Below are 9 point defects in crystals that contain cadmium. The substitution energy and density of states near the Fermi level shown for them are PBEsol results from Quantum ESPRESSO.

```
crystal     crystal structure                      defect  substitution energy (eV)  DOS within 0.4 eV of the Fermi level (states/eV per atom)
CdSnP2                    R3m  Ag-doped, cell of 28 atoms                       0.7                                                      0.195
CdCO               I2_12_12_1   N-doped, cell of 24 atoms                       0.9                                                      0.151
Na2CdPb                 F-43m  Sn-doped, cell of 32 atoms                       0.3                                                      0.278
CdO                 rock salt  Al-doped, cell of 32 atoms                      −3.8                                                      0.040
CdSnSb2                   R3m  In-doped, cell of 28 atoms                      −0.2                                                      0.223
SrCd                CsCl type  Ca-doped, cell of 32 atoms                       0.0                                                      0.710
CdGeP2                    R3m  Al-doped, cell of 28 atoms                      −1.0                                                      0.248
LiZn3CdPt3              P-4m2  Au-doped, cell of 32 atoms                       1.2                                                      0.338
LaCd2Ru2B              P4/mmm  Ag-doped, cell of 24 atoms                       0.2                                                      0.550
```

In the table, Au-doped LiZn3CdPt3 has the highest substitution energy. That value is 1.2 eV. At the other end sits Al-doped CdO, with −3.8 eV. Now compare the substitution energy with the density of states near the Fermi level. In this table there is no clear relation between them.

The defects here are neutral. Their energies are for atoms exchanged with the pure elements.